Below are the effective electron mass and band gap of 6 crystals of four elements. The calculations used PBEsol as implemented in GPAW 26.7.0. Mean atomic masses need no calculation of the kind above. They are read off the chemical formula.

```
crystal	electron mass (mₑ)	band gap (eV)	mean atomic mass (u)
Zr2SiGe3N8 (Cm)	0.18	1.08	38.61
Ba3Sr2CdO6 (Pmmm)	0.40	0.85	66.30
NaAgB2Se4 (I422)	0.14	0.61	58.55
SrGeH2O4 (I-42d)	0.42	4.25	28.28
Al5GaIn2As8 (Imm2)	0.09	0.70	64.60
LaSc2BiO6 (P-3m1)	0.52	1.37	53.38
```

The band gap is largest for SrGeH2O4, at 4.25 eV, and smallest for NaAgB2Se4, at 0.61 eV. There is a tendency for the band gap to be larger when the effective electron mass is larger.

Ba3Sr2CdO6 and Zr2SiGe3N8 run counter to this tendency. The effective electron mass of Ba3Sr2CdO6 (0.40 mₑ) exceeds that of Zr2SiGe3N8 (0.18 mₑ), whereas the band gap of Ba3Sr2CdO6 (0.85 eV) is smaller than that of Zr2SiGe3N8 (1.08 eV). The 3 crystals that contain oxygen have a mean band gap of 2.16 eV, the others a mean of 0.80 eV.